### Table of change in volume per atom and substitution energy for point defects in crystals that contain sulfur

We ran rVV10 calculations in the unnamed code for 8 point defects in crystals that contain sulfur, and the table gives their change in volume per atom and substitution energy.

```
crystal    crystal structure                      defect  change in volume (%)  substitution energy (eV)
SnS2                  P6_3mc  Er-doped, cell of 24 atoms                -0.438                    -2.610
TiMoSe2S2               P3m1  Cl-doped, cell of 24 atoms                 0.264                    -0.647
Ge8Se7S                   Pm  Br-doped, cell of 32 atoms                -0.036                     0.161
Sb2S3                   Pnma  Se-doped, cell of 40 atoms                 0.592                     0.274
HfS2               CdI2 type  Gd-doped, cell of 27 atoms                 1.085                     0.387
Sb2AsS2                 C2/m  Sn-doped, cell of 30 atoms                 1.234                     0.647
WS2                 P6_3/mmc  Gd-doped, cell of 24 atoms                 4.393                     1.131
Ga8Se5S3                P3m1  Ge-doped, cell of 48 atoms                 0.490                     1.524
```

In most pairs, the crystal with the higher substitution energy also has the larger change in volume per atom. An exception appears with Ge-doped Ga8Se5S3 (substitution energy 1.524 eV, change in volume per atom 0.490 %) and Gd-doped HfS2 (substitution energy 0.387 eV, change in volume per atom 1.085 %): the crystal with the higher substitution energy, Ge-doped Ga8Se5S3, has the smaller change in volume per atom. The largest change in volume per atom in the table belongs to Gd-doped WS2, at 4.393 %. At the other end is Er-doped SnS2, with -0.438 %. Here the defects carry no charge, and their energies refer to exchange of atoms with the pure elements.